### Crystals that contain boron: minimum direct gap and volume per atom

What follows is a table of 13 crystals that contain boron together with their minimum direct gap and volume per atom. The values are not measured but calculated, using LDA as implemented in CP2K. Of the quantities in the table, only the mean atomic mass is not a calculated result, being given by the formula of each crystal.

| crystal | structure | minimum direct gap (eV) | mean atomic mass (u) | volume per atom (Å³) |
|---|---|---|---|---|
| B5As2P3 | R3m | 2.668 | 30 | 12.07 |
| AlB3As2N2 | Pmm2 | 0.977 | 30 | 12.99 |
| B2SbAs | R3m | 1.695 | 55 | 15.36 |
| InB2N3 | P6_3/mcm | 2.255 | 30 | 11.89 |
| BP | P-6m2 | 0.687 | 21 | 15.46 |
| B8PN7 | Fmm2 | 2.177 | 13 | 9.56 |
| AlBBiAs | R3m | 0.715 | 80 | 21.18 |
| Ga3BP4 | R3m | 0.799 | 43 | 17.59 |
| B2PN | C2/m | 0.992 | 17 | 11.90 |
| AlGaBN3 | P3m1 | 3.568 | 25 | 9.06 |
| B4AsP3 | R3m | 2.752 | 26 | 11.78 |
| Al3BN4 | P-43m | 3.302 | 18 | 8.96 |
| AlB5N6 | P-62m | 3.720 | 14 | 9.27 |

Of the crystals listed, AlBBiAs has the largest volume per atom, 21.18 Å³, and Al3BN4 the smallest, at 8.96 Å³. The minimum direct gap and the volume per atom tend to run in opposite directions: where the minimum direct gap is larger, the volume per atom is mostly smaller. A departure from this tendency is seen for B5As2P3 and B8PN7. Of the two, B5As2P3 has the larger minimum direct gap, 2.668 eV compared with 2.177 eV, whereas its volume per atom, 12.07 Å³, is larger than the 9.56 Å³ of B8PN7.

As is usual for LDA, the volumes here are likely to be slightly smaller than measured, and the densities correspondingly slightly too high. The calculations leave open whether all of the crystals considered can be made, and a number of them exist only on paper.